For 16 crystals that contain aluminium, the minimum direct gap, density and volume per atom were calculated with PBE+D3, using SIESTA, and are collected in the table. The mean atomic mass is not a calculated result. It follows directly from the chemical formula.

| crystal | minimum direct gap (eV) | density (g/cm³) | mean atomic mass (u) | volume per atom (Å³) |
|---|---|---|---|---|
| LaAlO3 (cubic perovskite) | 3.619 | 6.5 | 42.78 | 10.96 |
| LaAlO3 (Imma) | 3.809 | 6.5 | 42.78 | 11.01 |
| AlGaIn2O6 (R3) | 1.885 | 6.4 | 42.23 | 10.97 |
| Al2GaInO6 (R3) | 2.794 | 5.6 | 33.45 | 9.95 |
| AlGaO3 (R3c) | 3.673 | 5.2 | 28.94 | 9.32 |
| AlGa4SbAs4 (I-4m2) | 0.291 | 4.9 | 72.73 | 24.75 |
| AlGa4As5 (I-4) | 0.661 | 4.8 | 68.05 | 23.60 |
| AlIn2P3 (P3m1) | 1.181 | 4.0 | 58.26 | 24.38 |
| AlGa2InP4 (P3m1) | 0.875 | 3.8 | 50.64 | 22.13 |
| AlInP2 (R3m) | 1.653 | 3.6 | 50.94 | 23.35 |
| AlHO2 (Pmn2_1) | 5.957 | 3.5 | 15.00 | 7.08 |
| Al3SbAsP (Imm2) | 1.199 | 3.5 | 51.43 | 24.53 |
| Al2GaInP4 (R3m) | 1.272 | 3.4 | 45.30 | 22.13 |
| Al3As2P (Imm2) | 1.633 | 3.2 | 43.63 | 22.46 |
| Al4SbAsP2 (P-42m) | 0.581 | 3.2 | 45.82 | 23.61 |
| Al7InP8 (R3m) | 1.966 | 2.7 | 34.47 | 21.44 |

- Where the minimum direct gap is larger, the volume per atom is usually smaller.
- One exception is given by LaAlO3 (Imma) and Al2GaInO6, with values of minimum direct gap of 3.809 eV and 2.794 eV and values of volume per atom of 11.01 Å³ and 9.95 Å³. Here the crystal with the larger minimum direct gap, LaAlO3 (Imma), has the larger volume per atom.
- AlHO2 shows the largest minimum direct gap of the table and AlGa4SbAs4 the smallest.
- The 6 crystals that contain oxygen have a mean minimum direct gap of 3.623 eV, against 1.131 eV for the remaining crystals.

Some of these crystals exist only on paper, and whether all of them can be made is not shown by calculations of this kind.